Each row of the table is one of 9 crystals that contain caesium. The columns hold Debye temperature, mean nearest-neighbour distance and shear modulus, and these were computed in UPET 0.3.1 with PET-OMat-S.

| crystal | structure | elastic Debye temperature (K) | mean nearest-neighbour distance (Å) | shear modulus (GPa) |
|---|---|---|---|---|
| CsCd4P3 | P4/mmm | 184.5 | 2.8213 | 14.48 |
| CsZr2P2 | I4/mmm | 172.8 | 2.8986 | 10.62 |
| CsBaSb4 | Pm | 133.2 | 3.1812 | 9.78 |
| Cs4MnNi3F12 | R-3m | 282.0 | 2.2624 | 23.11 |
| Cs2ZrZn3F12 | R-3m | 274.1 | 2.1379 | 18.77 |
| CsRb3Au7Sn2 | R3m | 119.5 | 2.9825 | 10.24 |
| Cs2RbGa9 | I-4m2 | 226.3 | 2.8716 | 21.47 |
| Cs2NaInF6 | Fm-3m | 239.8 | 2.3693 | 16.95 |
| Cs4Sb3P3 | Cm | 102.9 | 2.9504 | 4.44 |

For the Debye temperature, the two ends of the range are Cs4MnNi3F12 and Cs4Sb3P3. Cs4MnNi3F12 sits at the top with 282.0 K, and Cs4Sb3P3 sits at the bottom with 102.9 K. Compare the columns for shear modulus and Debye temperature. Where the shear modulus is higher, the Debye temperature is mostly higher too. The tendency does not hold everywhere. Take CsRb3Au7Sn2 and CsBaSb4. The shear modulus of CsRb3Au7Sn2 is 10.24 GPa and that of CsBaSb4 is 9.78 GPa, so CsRb3Au7Sn2 has the higher shear modulus. Even so, the Debye temperature of CsRb3Au7Sn2 is lower than that of CsBaSb4, 119.5 K compared with 133.2 K. The 3 crystals that contain fluorine have a mean Debye temperature of 265.3 K. For the rest, the mean is 156.5 K.